Listed are 13 crystals that contain oxygen with their elastic constant C11 and bulk modulus, all computed at the PBEsol level in GPAW. Whether each of these crystals can be made is not settled by such calculations, and some are known only on paper.

| crystal | C11 (GPa) | bulk modulus (GPa) |
|---|---|---|
| CaAlAsO (P6_3mc) | 140 | 72 |
| BaCaO2 (P-6m2) | 143 | 89 |
| KAlO2 (Fd-3m) | 112 | 95 |
| SrPd2O6 (P-31m) | 179 | 97 |
| CdO (rock salt) | 216 | 148 |
| BaSnO3 (cubic perovskite) | 285 | 152 |
| Y2ScAlO6 (R-3) | 337 | 155 |
| BaGeO3 (cubic perovskite) | 281 | 164 |
| SrHfO3 (cubic perovskite) | 375 | 174 |
| TiSnO4 (I-4m2) | 313 | 179 |
| ZnO (rock salt) | 264 | 190 |
| LaNbO3 (cubic perovskite) | 372 | 203 |
| YTaSi2O8 (I-4) | 422 | 233 |

A higher elastic constant C11 tends to go with a higher bulk modulus. Against this, Y2ScAlO6 has a higher elastic constant C11 than ZnO (337 GPa against 264 GPa) but a lower bulk modulus (155 GPa against 190 GPa). Crystals that contain aluminium (3 in the table) average 196 GPa in elastic constant C11, the remaining ones 285 GPa.